For 9 crystals that contain lanthanum, the formation energy, density and volume per atom were calculated with PBEsol using the unnamed code. The results are given in the table.

| crystal | structure | formation energy (eV/atom) | density (g/cm³) | volume per atom (Å³) |
|---|---|---|---|---|
| Th2LaCd3Ir3 | Amm2 | −0.5498 | 12.769 | 21.92 |
| BaLa3As3S | P-6m2 | −1.3868 | 4.986 | 33.76 |
| LaAgSeO | P3m1 | −1.6576 | 6.210 | 22.85 |
| LaYCo2O6 | P-3m1 | −2.1202 | 5.735 | 12.79 |
| La3Eu3Ga2O10 | Fmm2 | −2.7365 | 7.689 | 14.06 |
| NaLaZrHfO6 | Cm | −3.2583 | 6.616 | 13.24 |
| LaTaO4 | C2/c | −3.2937 | 7.853 | 13.53 |
| LaTiO3 | Pnma | −3.3260 | 6.484 | 12.03 |
| LaOF | R-3m | −3.8868 | 6.190 | 15.55 |

Within this table, the density cannot be inferred from the volume per atom. The two show no clear trend. Densities follow from the mean atomic mass and the volume per atom: their quotient, with mass in u and volume in Å³, times 1.6605 yields g/cm³. The highest density in the table is found for Th2LaCd3Ir3, with 12.769 g/cm³. The lowest density is that of BaLa3As3S, with 4.986 g/cm³.